The table below lists the bulk modulus and minimum optical phonon frequency of 12 crystals of space group Amm2 that contain silicon, calculated with SevenNet-l3i5 in SevenNet. The mean atomic mass needed no calculation beyond the formula.

```
crystal,mean atomic mass (u),bulk modulus (GPa),min. optical phonon at Γ (cm⁻¹)
ZrHf3Si8,70.9,129.36,94.01
ScNbSi4,41.7,135.52,135.84
HfTiSi4,56.4,148.85,125.30
HfTi2NbSi8,49.3,148.87,117.52
HfTi4Nb5Si6,62.7,165.89,72.08
ZrTa3Si8,71.6,168.28,83.08
Ni2Pd3PtSi3,79.6,189.35,73.47
Ni3Pd2RuSi3,63.8,199.84,94.18
TaWSi3Ge,86.9,202.42,78.23
W2Si3Ge,87.4,222.72,64.47
Ni3Pt2RuSi3,83.5,229.75,78.32
Ni3Ir2RuSi3,82.9,248.07,85.57
```

There was a general trend in the table for the bulk modulus to be higher when the mean atomic mass was higher. ZrHf3Si8 and HfTi2NbSi8 went against the tendency. The mean atomic mass was higher for ZrHf3Si8 (70.9 u) than for HfTi2NbSi8 (49.3 u), while the bulk modulus of ZrHf3Si8 (129.36 GPa) was lower than that of HfTi2NbSi8 (148.87 GPa).

The trend also failed for ZrTa3Si8 and Ni3Pd2RuSi3. Although ZrTa3Si8 had a higher mean atomic mass than Ni3Pd2RuSi3 (71.6 u vs. 63.8 u), the bulk modulus of ZrTa3Si8 (168.28 GPa) was lower than that of Ni3Pd2RuSi3 (199.84 GPa). Taking only the 3 crystals that contain ruthenium gave a mean bulk modulus of 225.89 GPa. The other crystals averaged 167.92 GPa.

Whether all of these crystals can actually be made was not shown by the calculations, and some exist only on paper.